This table covers 9 crystals that contain aluminium. Its columns hold the volume per atom, effective hole mass and formation energy, which we obtain from SCAN calculations in GPAW. The formula fixes the mean atomic mass, so no calculation enters it.

| crystal | structure | mean atomic mass (u) | volume per atom (Å³) | hole mass (mₑ) | formation energy (eV/atom) |
|---|---|---|---|---|---|
| Al3As2P | I-4m2 | 43.6 | 22.017 | 0.294 | −0.6505 |
| AlGa5As4P2 | Pmm2 | 61.4 | 22.025 | 0.170 | −0.4332 |
| Al2SbAs | P-4m2 | 62.7 | 25.858 | 0.212 | −0.3791 |
| Al2Ga2SbAs3 | P-4m2 | 67.5 | 24.315 | 0.160 | −0.3704 |
| AlGa4As5 | I-4 | 68.0 | 22.819 | 0.137 | −0.4254 |
| Al3InSb2As2 | Pmm2 | 73.6 | 27.093 | 0.164 | −0.3331 |
| Al2CuAuSe4 | I-4 | 78.8 | 22.684 | 0.433 | −0.6312 |
| Al2GaInSb4 | Cm | 90.7 | 30.138 | 0.105 | −0.1928 |
| AlAuSe2 | I-42d | 95.5 | 23.941 | 0.212 | −0.5419 |

Crystals with a higher formation energy mostly have a larger volume per atom as well. Compare AlGa5As4P2 and Al2CuAuSe4. The formation energy of AlGa5As4P2 is higher, −0.4332 eV/atom against −0.6312 eV/atom, but its volume per atom is smaller: 22.025 Å³ against 22.684 Å³. We find the largest volume per atom for Al2GaInSb4, at 30.138 Å³, and the smallest volume per atom for Al3As2P, at 22.017 Å³.